Crystals that contain carbon: calculated density of states near the Fermi level, mean nearest-neighbour distance and formation energy

The table lists the density of states near the Fermi level, mean nearest-neighbour distance and formation energy of 15 crystals that contain carbon, calculated with PBEsol in VASP. The mean atomic mass follows from the formula alone and does not depend on the calculations.

```
crystal,structure,mean atomic mass (u),DOS within 0.2 eV of the Fermi level (states/eV per atom),mean nearest-neighbour distance (Å),formation energy (eV/atom)
NbMo2CN2,P-6m2,54.14,0.29,2.18,-0.768
ZrTiWC2,R3m,69.39,0.32,2.15,-0.612
Ti4AlInC2,P-6m2,44.66,0.32,2.31,-0.752
Zr4AlGaC2,P-6m2,60.70,0.34,2.46,-0.758
Nb2W2CN,P4mm,96.58,0.36,2.16,-0.625
Hf5MoC4,P-3m1,103.64,0.38,2.20,-0.598
TaNb3V2C3,Cm,66.40,0.40,2.08,-0.519
Hf6CO,P312,137.37,0.43,2.23,-0.989
TaVC2,I4_1/amd,63.98,0.49,2.12,-0.548
TaGaGeC,R3m,83.83,0.50,2.09,0.473
K6CO,P-6m2,32.82,0.53,2.84,0.383
ZrGeSnC,P3m1,73.64,0.53,2.26,0.396
Fe6Ge2C,P-62m,54.70,0.76,2.23,-0.088
Ti2NbMoC4,Cmm2,41.58,0.78,2.17,-0.136
ErTaC2,R-3m,93.06,1.50,2.28,-0.530
```

Crystals with a higher formation energy tend to have a higher density of states near the Fermi level as well. The trend does not hold for ZrTiWC2 and Hf6CO. Although the formation energy of ZrTiWC2 is higher (-0.612 eV/atom compared with -0.989 eV/atom), its density of states near the Fermi level is lower, at 0.32 states/eV per atom against 0.43 states/eV per atom. The comparison of TaGaGeC with ErTaC2 gives another counterexample. Of the two, TaGaGeC has the higher formation energy, 0.473 eV/atom against -0.530 eV/atom. Its density of states near the Fermi level, however, is lower than that of ErTaC2, 0.50 states/eV per atom against 1.50 states/eV per atom.